The values of transverse speed of sound and shear modulus in the table come from Stillinger-Weber calculations in LAMMPS on 7 crystals of space group Cm that contain tellurium.

```
crystal,transverse speed of sound (km/s),shear modulus (GPa)
Hg4TeSe3,1.4,17.22
ZnCd2HgTe4,1.7,18.64
ZnCdTe2,1.9,20.22
Cd6Te5Se,1.9,21.29
Zn2CdTe3,1.9,21.72
Cd7Te5SeS,2.0,23.03
Zn5CdTe3Se3,2.3,29.17
```

Crystals with a higher shear modulus mostly have a higher transverse speed of sound as well. The transverse speed of sound ranges from 1.4 km/s for Hg4TeSe3 to 2.3 km/s for Zn5CdTe3Se3.